The table lists electron affinity and ionisation energy for 8 films with (001) faces, calculated with r2SCAN+rVV10 in VASP. Structure relaxation precedes these calculations and uses PBEsol.

| crystal | crystal structure | film | electron affinity (eV) | ionisation energy (eV) |
|---|---|---|---|---|
| BaLa2HfO6(001) | – | 9 Å, La at the surface | 0.778 | 4.13 |
| Ge(001) | diamond | 8.5 Å, H-capped | 3.409 | 4.97 |
| PrAs(001) | rock salt | 5.9 Å | 3.855 | 3.98 |
| Bi2O3(001) | P-42_1c | 5.5 Å | 3.903 | 6.71 |
| AgCl(001) | – | 11 Å, Ag at the surface | 4.063 | 5.62 |
| Al2Ge2O7(001) | C2/c | 13.7 Å | 4.285 | 8.31 |
| TiGe2O6(001) | C2 | 17.3 Å | 4.545 | 8.75 |
| TaSeN(001) | P2_1/c | 11.2 Å | 5.542 | 5.84 |

At the top in ionisation energy stands TiGe2O6(001) with 8.75 eV, at the bottom PrAs(001) with 3.98 eV. Crystals with a larger electron affinity tend to have a higher ionisation energy as well. Exceptions exist, among them TaSeN(001) and Al2Ge2O7(001). The electron affinity of TaSeN(001) is larger (5.542 eV versus 4.285 eV), while its ionisation energy is lower (5.84 eV versus 8.31 eV). The ionisation energy of PrAs(001), 3.98 eV, differs clearly from that of Bi2O3(001), 6.71 eV, although their electron affinities are close (3.855 eV and 3.903 eV).